## Volume per atom, band gap and formation energy for a set of crystals that contain tellurium

Calculations with SCAN, performed in VASP 6.6.1, provide the volume per atom, band gap and formation energy of the 9 crystals that contain tellurium gathered in the following table.

| crystal | volume per atom (Å³) | band gap (eV) | formation energy (eV/atom) |
|---|---|---|---|
| K3NaTe2 (P-4m2) | 42.05 | 2.473 | -1.12 |
| HfTe (WC type) | 22.83 | 0.000 | -0.71 |
| TiTe (WC type) | 20.80 | 0.000 | -0.69 |
| Cd4Te3Se (P3m1) | 33.23 | 0.671 | -0.52 |
| PdPtTe2 (P-3m1) | 21.19 | 0.000 | -0.38 |
| Cd4Te3S (Pm-3m) | 25.97 | 0.000 | -0.34 |
| PtTe (NiAs type) | 21.13 | 0.000 | -0.30 |
| GeTe (R3m) | 26.64 | 0.432 | -0.04 |
| SiTeH2 (P4/mmm) | 15.43 | 0.000 | 0.29 |

At one end of the range stands K3NaTe2, with a volume per atom of 42.05 Å³, and at the other SiTeH2, with 15.43 Å³. In most cases, a crystal with a larger volume per atom than another also has a larger band gap.